Here are 9 crystals that contain oxygen, each with its density and shear modulus as calculated by MACE-MPA-0. The calculations were run in MACE.

| crystal | density (g/cm³) | shear modulus (GPa) |
|---|---|---|
| InAgO (P4/mmm) | 7.645 | 7 |
| Li2NbOsO6 (R-3) | 6.028 | 68 |
| Sr2MgBiO6 (Fm-3m) | 5.828 | 51 |
| Ca8Bi3SbO2 (Amm2) | 4.813 | 32 |
| NaLiCo2O4 (P2/m) | 4.767 | 63 |
| Mg2SnO4 (spinel) | 4.722 | 68 |
| ZrSiO4 (I-4m2) | 4.295 | 65 |
| LiNbO3 (R-3) | 4.179 | 31 |
| K3AuO (Pm-3m) | 3.748 | 11 |

Knowing the density of a crystal here tells us little about its shear modulus. The highest density belongs to InAgO (7.645 g/cm³), while K3AuO has the lowest (3.748 g/cm³).